The net spin moments per atom tabulated here were calculated for 15 crystals of space group C2/m. The calculations used SCAN and were run in VASP. Structural relaxation was carried out separately, with PBE, before the present calculations were run. The mean atomic mass listed here requires no calculation beyond averaging the atomic masses in the formula.

| crystal | net moment per atom (μB) | mean atomic mass (u) |
|---|---|---|
| Ti2NbVO8 | 0.17 | 31 |
| HfV3O8 | 0.25 | 38 |
| Ti3WO8 | 0.16 | 38 |
| NbV2IrO8 | 0.17 | 43 |
| FeCo2S4 | 0.29 | 43 |
| Li3Ni2SbO6 | 0.33 | 30 |
| Sr2RuSnO6 | 0.20 | 49 |
| CrPtO2 | 0.00 | 70 |
| FeCo2Se4 | 0.50 | 70 |
| TiNbV2O8 | 0.25 | 31 |
| NaFeO2 | 0.00 | 28 |
| Sr3CdFe2O6 | 0.63 | 49 |
| CrPdO2 | 0.00 | 48 |
| Ti3VO8 | 0.08 | 27 |
| LiNiO2 | 0.25 | 24 |

There is no evident trend linking the mean atomic mass to the net spin moment per atom across these entries. Among the crystals that contain iron, 4 in all, the mean net spin moment per atom comes to 0.35 μB, whereas the other entries give a mean of 0.17 μB.